## Tabulated change in volume per atom, distance to the site's neighbours and maximum gap near the Fermi level for point defects in crystals that contain arsenic

Here we turn to 19 point defects in crystals that contain arsenic. Their change in volume per atom, distance to the site's neighbours and maximum gap near the Fermi level, as listed in the table, come from calculations with PBEsol performed in GPAW 26.7.0.

\begin{tabular}{lrrrrr}
\hline
crystal & crystal structure & defect & change in volume (\%) & mean distance to neighbours (Å) & max. gap near the Fermi level (eV) \\
\hline
Ga4InAs5 & I-4 & 8.33\% Be & -2.086 & 2.272 & 0.425 \\
AlGa3Sb2As2 & P-4m2 & Be-doped, cell of 32 atoms & -1.991 & 2.420 & 0.412 \\
SrCaAsI & Pmm2 & 25\% Ag, +1\% biaxial strain in the (001) plane & -1.285 & 2.449 & 0.769 \\
Al5As4P & I-4m2 & Be-doped, cell of 50 atoms & -1.088 & 2.274 & 1.250 \\
AlAgAs2P2 & C2 & Si-doped, cell of 24 atoms & -0.569 & 2.380 & 0.819 \\
B12AsP & R3m & C-doped, cell of 56 atoms & -0.363 & 1.770 & 2.213 \\
Al2GaAs3 & Imm2 & 10\% Si & -0.331 & 2.404 & 1.181 \\
Al5Ga2As7 & C2 & Si-doped, cell of 28 atoms & -0.042 & 2.409 & 1.308 \\
Ga3AlAs4 & Amm2 & 4.17\% Ge & 0.037 & 2.427 & 0.616 \\
AlInAs2 & R3m & Ge-doped, cell of 32 atoms & 0.041 & 2.498 & 0.429 \\
AlAs & wurtzite & Ge-doped, cell of 48 atoms & 0.227 & 2.444 & 1.512 \\
Al3As2P & P3m1 & 3.7\% Sn & 0.638 & 2.581 & 1.258 \\
K4HgAsP & R3m & Si-doped, cell of 28 atoms & 0.640 & 2.436 & 0.448 \\
Li7VAs4 & C2/c & Ge-doped, cell of 24 atoms & 0.845 & 2.644 & 0.565 \\
Al2Ga2SbAs3 & Pmm2 & Te-doped, cell of 32 atoms & 0.879 & 2.710 & 0.530 \\
GaAlAs2 & Cm & In-doped, cell of 32 atoms & 1.220 & 2.601 & 1.032 \\
AlGa3As3P & Cm & 16.7\% Ge & 1.220 & 2.501 & 0.494 \\
B3SbAs2 & P3m1 & Sn-doped, cell of 24 atoms & 2.122 & 2.233 & 0.558 \\
Al2InAsP2 & P3m1 & 25\% Se & 3.886 & 2.593 & 0.599 \\
\hline
\end{tabular}

Ordering the crystals by distance to the site's neighbours does not bring any clear order into their values of maximum gap near the Fermi level.